# Calculated volume per atom and density of crystals that contain titanium

We calculated the volume per atom and density of 20 crystals that contain titanium. The method was PBE, and the program was CP2K. The mean atomic mass is not a calculated result. It follows from the formula.

```
crystal,structure,volume per atom (Å³),density (g/cm³),mean atomic mass (u)
TiSiC2,P6_3mc,11.775,3.52,25
TiTaRe2,P2/m,15.713,15.88,150
Zr3TiN4,R-3m,11.492,6.82,47
CdTiO3,cubic perovskite,11.758,5.88,42
Ti2V2SiGe3,Fmm2,15.190,6.06,55
TiNi2MoSi2,Pmc2_1,12.992,6.76,53
Ti2WMoSi4,Pmm2,14.754,6.86,61
TiSnO4,I-4m2,13.209,4.83,38
Hf3TiN4,Pm-3m,11.125,11.93,80
Ti2SiGe,P4/mmm,15.322,5.32,49
Ba2ZrTiO6,Fm-3m,14.198,5.96,51
BaCaTi2O6,Fm-3m,12.523,4.89,37
Hf2TiVO8,Cm,13.333,6.06,49
PbTiO3,R3m,13.021,7.73,61
RbLaTi2S6,P4/mmm,21.949,3.88,51
ZrHfTi2O8,P1,11.044,6.18,41
TiPbSO2,P4mm,17.348,6.11,64
TiIr3O8,Cmmm,10.831,9.61,63
SrCaTi2O6,Imm2,12.000,4.42,32
TiWMoSnS8,P-1,21.306,4.56,59
```

The mean atomic mass and the density tend to rise together. A higher mean atomic mass usually comes with a higher density. Among the departures from this tendency is TiWMoSnS8. Its mean atomic mass of 59 u exceeds the 41 u of ZrHfTi2O8, whereas its density (4.56 g/cm³) is lower than the 6.18 g/cm³ found for ZrHfTi2O8. TiWMoSnS8 is less dense than ZrHfTi2O8 because its atoms take up more room. The volume per atom is 21.306 Å³ for TiWMoSnS8 and 11.044 Å³ for ZrHfTi2O8. This is enough to outweigh the heavier atoms of TiWMoSnS8, since density is mass per atom over volume per atom. TiTaRe2 has the highest density in the table, 15.88 g/cm³. TiSiC2 has the lowest, 3.52 g/cm³.

Volumes from PBE are usually slightly too large. The densities are then slightly too low.